Product of resistivity and mean free path, formation energy and lattice parameter a for a set of crystals of space group I4/mmm that contain gold

Listed here are product of resistivity and mean free path, formation energy and lattice parameter a for 9 crystals of space group I4/mmm that contain gold. They were obtained from calculations with VASP at the PBE level.

```
crystal	resistivity × mean free path (×10⁻¹⁶ Ω m²)	formation energy (eV/atom)	a (Å)
YAu2	16.028	-0.880	3.7494
LuAu2	15.310	-0.853	3.6891
ScAu2	16.223	-0.827	3.5667
LaAu2Si2	17.224	-0.668	4.3867
YAu2Si2	16.947	-0.575	4.2685
CaAu2Si2	14.729	-0.492	4.3792
YAu2P2	12.161	-0.432	3.9624
MnAu2	11.864	-0.126	3.3955
CuAuSn	10.875	-0.102	4.1661
```

A larger product of resistivity and mean free path mostly goes with a lower formation energy in this set. A counterexample is LaAu2Si2 against YAu2: its product of resistivity and mean free path is larger (17.224 ×10⁻¹⁶ Ω m² against 16.028 ×10⁻¹⁶ Ω m²), but its formation energy of -0.668 eV/atom is higher than the -0.880 eV/atom of YAu2. The same inconsistency appears for YAu2Si2 relative to LuAu2. YAu2Si2 has the larger product of resistivity and mean free path (16.947 ×10⁻¹⁶ Ω m² vs. 15.310 ×10⁻¹⁶ Ω m²), whereas its formation energy is higher (-0.575 eV/atom vs. -0.853 eV/atom).